Crystals that contain silicon: bulk modulus, Poisson's ratio and formation energy

The table lists the bulk modulus, Poisson's ratio and formation energy of 12 crystals that contain silicon, calculated with PET-MAD-S 1.6+D3(BJ) in UPET.

| crystal | structure | bulk modulus (GPa) | Poisson's ratio | formation energy (eV/atom) |
|---|---|---|---|---|
| Hf3Si3N8 | P-6 | 143 | 0.35 | −1.39 |
| Si3N4 | Fd-3m | 297 | 0.16 | −1.23 |
| Hf3SiGe2N8 | Pm | 156 | 0.40 | −1.07 |
| SiBPN4 | R3 | 212 | 0.31 | −1.01 |
| Ti2Pt2SiGe | P-4m2 | 172 | 0.32 | −1.00 |
| Si2SeS3 | Cm | 16 | 0.30 | −0.74 |
| Si3Ge3N8 | R3 | 247 | 0.27 | −0.72 |
| BeCu2SiSeS3 | Cm | 89 | 0.30 | −0.70 |
| Si3Sn3N8 | P-6 | 133 | 0.28 | −0.50 |
| SiSnSe3S | P3m1 | 37 | 0.27 | −0.40 |
| CdAg2SiTe4 | I-42m | 47 | 0.36 | −0.19 |
| CdSiAs2 | I-42d | 67 | 0.28 | −0.19 |

Hf3SiGe2N8 has the highest Poisson's ratio in the table (0.40), and Si3N4 has the lowest Poisson's ratio (0.16). Within this table, formation energy does not follow Poisson's ratio in any evident way.